The table lists the calculated outward shift of the neighbours, maximum shift of a host atom and defect formation energy of 7 point defects in crystals that contain silicon, obtained with MACE-MPA-0 in MACE 0.3.16.

| crystal | crystal structure | defect | mean outward shift of neighbours (Å) | max. shift of a host atom (Å) | defect formation energy (eV) |
|---|---|---|---|---|---|
| SiGe4SnPb2 | Amm2 | Pb-on-Si antisite, cell of 32 atoms | 0.240 | 0.26 | 0.093 |
| MoSi4C5 | P3m1 | C vacancy (site 5 of 5), cell of 39 atoms | −0.230 | 0.23 | 0.795 |
| Si2Ge | P3m1 | Si vacancy (site 8 of 8), cell of 47 atoms | −0.240 | 0.27 | 2.070 |
| SiGeSn | P3m1 | Ge vacancy (next to 3 Ge and 1 Si), cell of 35 atoms | −0.314 | 0.52 | 2.083 |
| Si | diamond | Si vacancy, cell of 31 atoms | −0.276 | 0.28 | 2.561 |
| Mg2SiSnN4 | I-4 | Sn-on-Si antisite, cell of 40 atoms | 0.283 | 0.29 | 3.554 |
| TaSiC2 | P3m1 | Si vacancy (site 1 of 2), +1.5% biaxial strain in the (0001) plane, cell of 31 atoms | 0.266 | 0.28 | 4.902 |

Of the crystals listed, the Si vacancy in TaSiC2 has the highest defect formation energy (4.902 eV) and the Pb-on-Si antisite in SiGe4SnPb2 the lowest defect formation energy (0.093 eV). Defect formation energy and maximum shift of a host atom tend to rise together, a higher defect formation energy mostly going with a larger maximum shift of a host atom. Although the defect formation energy of the Si vacancy in TaSiC2 is higher than that of the Ge vacancy in SiGeSn (4.902 eV against 2.083 eV), its maximum shift of a host atom is smaller (0.28 Å against 0.52 Å). The defect formation energy of the Si vacancy in Si2Ge (2.070 eV) is close to that of the Ge vacancy in SiGeSn (2.083 eV), while the maximum shift of a host atom is 0.27 Å and 0.52 Å respectively.

The energies refer to neutral defects and to the exchange of atoms with the pure elements.